### Results for point defects in crystals that contain tellurium: change in volume per atom and distance to the site's neighbours

Listed below are the change in volume per atom and distance to the site's neighbours of 10 point defects in crystals that contain tellurium, as calculated with vdW-DF-cx using SIESTA.

| crystal | crystal structure | defect | change in volume (%) | mean distance to neighbours (Å) |
|---|---|---|---|---|
| LaAsTe | Pnma | 25% Se | 1.12 | 2.60 |
| Mg4TeSeS2 | P3m1 | 12.5% As, −2% biaxial strain in the (0001) plane | 0.70 | 2.55 |
| GeTe | R3m | Sb-doped, cell of 32 atoms | 0.49 | 3.10 |
| GeSnTeSe | Pmn2_1 | 12.5% Bi, −3% biaxial strain in the (010) plane | 0.25 | 2.94 |
| HgZnTe2 | I-42d | Sb-doped, cell of 32 atoms | -0.33 | 2.65 |
| W2TeSe3 | P3m1 | 16.7% Sb | -0.38 | 2.81 |
| W4Te3S5 | P3m1 | 11.1% Sb | -0.53 | 2.81 |
| ZnCd5Te6 | P3m1 | 20% Sb | -0.65 | 3.12 |
| Cd2TeSe | R3m | P-doped, cell of 28 atoms | -1.30 | 2.47 |
| MgCdHgTe3 | P3m1 | 16.7% Cu | -1.69 | 2.61 |

For the crystals in the table, the distance to the site's neighbours gives no clear indication of the change in volume per atom. With 3.12 Å, ZnCd5Te6 with 20% Sb has the largest distance to the site's neighbours of all crystals in the table, whereas the distance to the site's neighbours of P-doped Cd2TeSe is smallest, at 2.47 Å.